A comparison of minimum direct gap and effective hole mass across crystals with the cubic perovskite structure

Calculations with LDA in FLEUR MaX-R8.1 provide the minimum direct gap and effective hole mass of the 8 crystals with the cubic perovskite structure shown in the table below. The structures used here are those obtained from a previous relaxation with PBEsol. The mean atomic mass given in the table is not a result of the calculations but follows directly from the formula.

```
crystal  minimum direct gap (eV)  hole mass (mₑ)  mean atomic mass (u)
KPbF3                      2.761           0.323                  60.7
CsPbF3                     2.539           0.323                  79.4
CaTiO3                     2.271           1.249                  27.2
TaAgO3                     2.139           1.612                  67.4
KSnF3                      1.480           0.209                  43.0
CsPbBr3                    1.387           0.133                 116.0
LiPbBr3                    1.361           0.122                  90.8
TlPbBr3                    1.339           0.122                 130.3
```

As a rule, though with some exceptions, the crystals with a larger effective hole mass are also those with a larger minimum direct gap. TaAgO3 departs from this trend. Its effective hole mass is larger than that of KPbF3 (1.612 mₑ against 0.323 mₑ), yet its minimum direct gap is smaller (2.139 eV against 2.761 eV). Of the crystals in the table, 5 contain lead. Their mean effective hole mass is 0.205 mₑ, while that of the remaining crystals is 1.023 mₑ.